Table of lattice parameter b, band gap and lattice parameter a for crystals of space group Pmmn that contain selenium

Calculated here with r2SCAN in VASP: lattice parameter b, band gap and lattice parameter a of 7 crystals of space group Pmmn that contain selenium, one row per crystal. The mean atomic mass is not a calculated result but follows directly from the formula.

```json
[
  {"crystal": "ZrHfSe4", "mean atomic mass (u)": 98, "b (Å)": 4.6089, "band gap (eV)": 0.63, "a (Å)": 4.61},
  {"crystal": "Hg2SeS", "mean atomic mass (u)": 128, "b (Å)": 5.7424, "band gap (eV)": 0.00, "a (Å)": 3.95},
  {"crystal": "Cd2SeS", "mean atomic mass (u)": 84, "b (Å)": 5.5843, "band gap (eV)": 0.23, "a (Å)": 3.94},
  {"crystal": "Mg2SeS", "mean atomic mass (u)": 40, "b (Å)": 5.3382, "band gap (eV)": 2.60, "a (Å)": 3.76},
  {"crystal": "ZrTiSe4", "mean atomic mass (u)": 76, "b (Å)": 5.2286, "band gap (eV)": 0.36, "a (Å)": 3.70},
  {"crystal": "Zn2SeS", "mean atomic mass (u)": 60, "b (Å)": 5.2101, "band gap (eV)": 0.00, "a (Å)": 3.65},
  {"crystal": "AlInSe2", "mean atomic mass (u)": 75, "b (Å)": 5.6467, "band gap (eV)": 0.33, "a (Å)": 3.62}
]
```

As a rule, though with exceptions, the lattice parameter a is larger in crystals whose mean atomic mass is higher. Not every pair follows the tendency. The mean atomic mass of AlInSe2 is higher than that of Mg2SeS (75 u versus 40 u), while its lattice parameter a of 3.62 Å is smaller than the 3.76 Å of Mg2SeS. Down one group of the periodic table: Zn2SeS 3.65 Å, Cd2SeS 3.94 Å, Hg2SeS 3.95 Å. The lattice parameter a goes up with each step.